Below are change in volume per atom and maximum atomic spin moment of 6 point defects in crystals that contain magnesium. None of the values is measured. They were computed in SIESTA 5.4.2 with PBE.

```
crystal	crystal structure	defect	change in volume (%)	max. spin moment of an atom (μB)
KMgF3	cubic perovskite	12.5% Bi	9.38	0.380
Mg4SiGeO8	P3m1	Li-doped, cell of 28 atoms	2.12	0.166
MgNi2O4	I4_1/a	25% Mn	1.22	2.739
Mg6ZnO7	R-3m	4.76% N	0.76	0.614
MgZnO2	P3m1	4.17% N	0.21	0.581
Mg2VBr6	P-31m	5.56% Se	-0.60	2.764
```

The maximum atomic spin moment and the change in volume per atom tend to move in opposite directions. Crystals with a larger maximum atomic spin moment mostly have a smaller change in volume per atom. The trend fails for MgNi2O4 with 25% Mn and MgZnO2 with 4.17% N. By maximum atomic spin moment, MgNi2O4 with 25% Mn is ahead: 2.739 μB against 0.581 μB. By change in volume per atom, the result is larger for MgNi2O4 with 25% Mn: 1.22 % against 0.21 %. KMgF3 with 12.5% Bi has the largest change in volume per atom in the table: 9.38 %. Mg2VBr6 with 5.56% Se has the smallest: −0.60 %.